# Crystals that contain hafnium and their calculated mean nearest-neighbour distance, density and formation energy

Calculations with PET-OMAD-S+D3(BJ) in UPET 0.3.1 have given us the mean nearest-neighbour distance, density and formation energy of 11 crystals that contain hafnium, which are set out in the table below. The mean atomic mass depends only on the formula, so it is not an outcome of the calculations.

| crystal | structure | mean atomic mass (u) | mean nearest-neighbour distance (Å) | density (g/cm³) | formation energy (eV/atom) |
|---|---|---|---|---|---|
| HfCl4 | P2/c | 64 | 2.3598 | 4.187 | -1.9300 |
| Cs2HfS3 | P2_1/m | 90 | 2.7312 | 5.541 | -1.6395 |
| Hf2SiN4 | I-42d | 63 | 1.8297 | 8.793 | -1.5899 |
| HfSnCl8 | P-1 | 58 | 2.3749 | 3.806 | -1.4845 |
| HfSnCl8 | P2 | 58 | 2.3715 | 3.795 | -1.4824 |
| Hf3Si3N8 | C2 | 52 | 1.7921 | 7.677 | -1.4042 |
| HfSi5N8 | Pm | 31 | 1.7441 | 4.539 | -1.2678 |
| ZrHf3Si4Se4 | I4mm | 88 | 2.6341 | 8.563 | -1.1954 |
| HfSiC2 | P3m1 | 58 | 1.9620 | 7.502 | -0.0760 |
| HfSi2C3 | P6_3mc | 45 | 1.9207 | 6.298 | -0.0724 |
| HfSiC2 | P6_3mc | 58 | 1.9394 | 7.477 | -0.0322 |

In most cases, the crystals whose mean atomic mass is higher are also those whose mean nearest-neighbour distance is larger. This tendency does not hold everywhere. Hf2SiN4 has a higher mean atomic mass than HfSnCl8 (P-1) (63 u against 58 u), yet its mean nearest-neighbour distance of 1.8297 Å is smaller than the 2.3749 Å of HfSnCl8 (P-1). Although the mean atomic mass of HfCl4 (64 u) is very close to that of Hf2SiN4 (63 u), the two differ clearly in mean nearest-neighbour distance, with 2.3598 Å against 1.8297 Å. The mean nearest-neighbour distance ranges from 1.7441 Å for HfSi5N8 up to 2.7312 Å for Cs2HfS3.